# Debye temperature and longitudinal speed of sound of crystals that contain tin

Calculated Debye temperature and longitudinal speed of sound for 10 crystals that contain tin. Method PET-OMat-S, program UPET 0.3.1.

| crystal | elastic Debye temperature (K) | longitudinal speed of sound (km/s) |
|---|---|---|
| Si2Ge2Sn (R3m) | 346.06 | 5.1 |
| Si5Sn3 (Amm2) | 327.53 | 5.1 |
| Ni3Sn2Sb2 (C2/m) | 271.72 | 4.2 |
| Cd3SnS4 (Cmmm) | 270.17 | 4.3 |
| Mg3Sn (P6_3/mmc) | 237.65 | 4.2 |
| CdSnTeS (P4/mmm) | 217.47 | 3.6 |
| Na2FeSnS4 (I-42m) | 197.32 | 4.1 |
| NiCuAg4Sn2 (Pm) | 193.49 | 3.4 |
| CuAuSn2 (P3m1) | 189.13 | 3.3 |
| YSn3 (Cu3Au type) | 168.37 | 3.3 |

Range of Debye temperature: from 168.37 K for YSn3 to 346.06 K for Si2Ge2Sn. Crystals with a higher longitudinal speed of sound mostly have a higher Debye temperature as well. Cd3SnS4 vs Ni3Sn2Sb2: the longitudinal speed of sound of Cd3SnS4 is higher (4.3 km/s vs 4.2 km/s), its Debye temperature lower (270.17 K vs 271.72 K). Contrary to the trend.

Caveat: some of these crystals exist only on paper, and calculations of this kind do not show which of them can be made.